Calculated values (PBE, the unnamed code) of the formation energy, mean nearest-neighbour distance and density of states near the Fermi level are tabulated for 15 crystals of space group Immm.

| crystal | formation energy (eV/atom) | mean nearest-neighbour distance (Å) | DOS within 0.2 eV of the Fermi level (states/eV per atom) |
|---|---|---|---|
| Ni5Pd2 | 0.0360 | 2.5031 | 1.6 |
| TaNbCoRu5 | -0.1535 | 2.7289 | 1.2 |
| Mn2Ni5 | -0.0191 | 2.5009 | 1.0 |
| Mn2Ni3 | -0.0220 | 2.4941 | 1.0 |
| IrRu2 | 0.0039 | 2.6980 | 1.0 |
| PtRu2 | 0.0103 | 2.6613 | 0.8 |
| Zr2NbO6 | -2.9720 | 2.1848 | 0.7 |
| Ti2NiSi6 | -0.2806 | 2.4785 | 0.6 |
| Mg3Cu2O5 | -1.7191 | 2.1160 | 0.5 |
| Zr2Ti2VN5 | -1.4988 | 2.1671 | 0.5 |
| Ta3Mo2C5 | -0.3529 | 2.2113 | 0.5 |
| NiRu2Si6 | -0.3593 | 2.3508 | 0.4 |
| Co2IrSi6 | -0.4662 | 2.3396 | 0.4 |
| NiIr2Si6 | -0.4695 | 2.3943 | 0.3 |
| ZnPb2TeSe2 | -0.3836 | 2.9290 | 0.1 |

A higher formation energy tends to go with a higher density of states near the Fermi level, though not in every case. An exception is NiRu2Si6: its formation energy is higher than that of Zr2NbO6 (-0.3593 eV/atom against -2.9720 eV/atom), yet its density of states near the Fermi level is lower (0.4 states/eV per atom against 0.7 states/eV per atom). A mean density of states near the Fermi level of 0.4 states/eV per atom is found for the 4 crystals that contain silicon, against 0.8 states/eV per atom for the rest.